## Table of longitudinal speed of sound, band gap, elastic constant C13 and elastic constant C33 for crystals of space group P-3m1

The table below lists the longitudinal speed of sound, band gap, elastic constant C13 and elastic constant C33 of 9 crystals of space group P-3m1, all calculated with LDA in CP2K.

| crystal | longitudinal speed of sound (km/s) | band gap (eV) | C13 (GPa) | C33 (GPa) |
|---|---|---|---|---|
| Ga2InBiO6 | 5.94 | 0.829 | 149.4 | 269.2 |
| KTlBr2 | 2.54 | 2.946 | 18.8 | 36.6 |
| Sc2AlN3 | 10.13 | 0.205 | 102.2 | 506.5 |
| ScGa2InO6 | 7.32 | 2.129 | 150.4 | 297.1 |
| Sn6SeS5 | 4.48 | 0.000 | 48.8 | 92.7 |
| Y2Se3 | 4.00 | 0.867 | 58.8 | 73.5 |
| Sc2InN3 | 8.06 | 0.925 | 111.3 | 402.7 |
| Pb6SeS5 | 3.68 | 0.000 | 49.6 | 92.1 |
| ZnPb2Te2S | 3.29 | 0.000 | 46.3 | 85.9 |

ScGa2InO6 has the highest elastic constant C13 in the table, at 150.4 GPa. The lowest elastic constant C13 belongs to KTlBr2, at 18.8 GPa. There is a tendency for a higher longitudinal speed of sound to go with a higher elastic constant C13. It is a tendency, not a strict rule. The tendency does not hold for Sc2AlN3 and Ga2InBiO6. Although Sc2AlN3 has a higher longitudinal speed of sound (10.13 km/s against 5.94 km/s), its elastic constant C13 (102.2 GPa) is lower than that of Ga2InBiO6 (149.4 GPa).